### Calculated density of states near the Fermi level and maximum atomic spin moment of copper-doped crystals that contain iron

The table below lists the density of states near the Fermi level and maximum atomic spin moment of 6 copper-doped crystals that contain iron, all calculated with PBEsol in GPAW 26.7.0.

| crystal | crystal structure | defect | DOS within 0.4 eV of the Fermi level (states/eV per atom) | max. spin moment of an atom (μB) |
|---|---|---|---|---|
| Ga2FeS4 | – | Cu-doped, sheet, cell of 28 atoms | 0.50 | 2.93 |
| LuFe2 | cubic Laves | Cu-doped, cell of 24 atoms | 0.95 | 1.75 |
| ZrFe2 | cubic Laves | Cu-doped, cell of 24 atoms | 0.99 | 1.69 |
| Fe2As | P4/nmm | Cu-doped, cell of 24 atoms | 1.00 | 2.09 |
| Fe3Pt | Cu3Au type | Cu-doped, cell of 32 atoms | 1.16 | 2.56 |
| FeCo | R-3m | Cu-doped, cell of 32 atoms | 1.33 | 2.22 |

Comparing the maximum atomic spin moment with the density of states near the Fermi level, no clear trend emerges across these crystals. At the top end of the maximum atomic spin moment values sits Cu-doped Ga2FeS4 with 2.93 μB. At the bottom end is Cu-doped ZrFe2 with 1.69 μB.